For 12 crystals of space group Cmmm that contain tin the table gives bulk modulus and volume per atom. The numbers were calculated with MACE-MPA-0, run in MACE 0.3.16.

| crystal | bulk modulus (GPa) | volume per atom (Å³) |
|---|---|---|
| HfSnO4 | 187 | 12.7 |
| Hf2Sn3O10 | 183 | 12.6 |
| Sn3PbO8 | 159 | 13.1 |
| Fe9AuSn2 | 148 | 13.8 |
| Fe9PtSn2 | 147 | 13.7 |
| BaZrNi8Sn2 | 120 | 15.8 |
| Fe3Co2NiSn6 | 116 | 17.5 |
| FeNi2Sn3 | 110 | 17.5 |
| Fe3CoNi2Sn6 | 110 | 17.6 |
| NaSrSn2O6 | 105 | 13.5 |
| TiSnS2O2 | 84 | 16.0 |
| SnPb3Se4 | 44 | 29.6 |

Crystals with a larger volume per atom tend to have a lower bulk modulus, though not in every case. BaZrNi8Sn2 breaks this: its volume per atom is larger than that of NaSrSn2O6, 15.8 Å³ against 13.5 Å³, yet its bulk modulus is higher, 120 GPa against 105 GPa. The highest bulk modulus belongs to HfSnO4, at 187 GPa, and the lowest bulk modulus to SnPb3Se4, at 44 GPa. Whether all of these crystals can be made is not something these calculations show. Some exist only on paper so far.